## Crystals that contain oxygen compared by volume per atom, density, maximum zone-centre phonon frequency without LO shift and minimum optical phonon frequency

We report here the volume per atom, density, maximum zone-centre phonon frequency without LO shift and minimum optical phonon frequency of 14 crystals that contain oxygen. Each value comes from a PBE calculation run in VASP.

| crystal | volume per atom (Å³) | density (g/cm³) | max. phonon at Γ, no LO shift (cm⁻¹) | min. optical phonon at Γ (cm⁻¹) |
|---|---|---|---|---|
| Mg3Sn2O5 (Immm) | 13.27 | 4.9 | 553.6 | -56.43 |
| Zr3GeO8 (Pmmm) | 12.36 | 5.3 | 799.9 | 66.96 |
| YAlO3 (Cm) | 12.90 | 4.2 | 752.4 | -112.49 |
| HfIn2GeO7 (Cm) | 14.54 | 6.2 | 914.6 | 79.22 |
| LaClO (P4/nmm) | 19.85 | 5.3 | 447.8 | 100.59 |
| CsLiTa2O6 (Amm2) | 13.68 | 7.3 | 823.6 | -181.41 |
| ZnGa4CdO8 (C2/m) | 11.34 | 6.1 | 645.7 | 69.95 |
| Zr2HfTiO8 (P-42m) | 11.03 | 6.7 | 714.6 | 105.15 |
| KV2SbO8 (R-3) | 16.26 | 3.3 | 1002.1 | 40.80 |
| Li2GeO3 (Cmc2_1) | 10.99 | 3.4 | 759.7 | 150.37 |
| Mg4Al6SO12 (I-43m) | 13.92 | 2.5 | 814.3 | 153.33 |
| BaSrTi2O6 (Amm2) | 12.93 | 5.3 | 686.1 | -53.80 |
| Si2GeSnO8 (C2) | 16.24 | 3.2 | 1058.6 | 61.47 |
| ZrO2 (Pca2_1) | 11.61 | 5.9 | 697.7 | 116.38 |

At the upper end of the minimum optical phonon frequency column stands Mg4Al6SO12 with 153.33 cm⁻¹. At the lower end stands CsLiTa2O6 with -181.41 cm⁻¹. Comparing the minimum optical phonon frequency with the volume per atom across the table reveals no consistent pattern.

PBE usually gives volumes slightly larger than measured ones, and therefore densities that are slightly too low. The phonon frequencies below include a sign convention that is worth keeping in mind. An imaginary frequency is written as a negative number, and it shows that the structure is not stable in this form.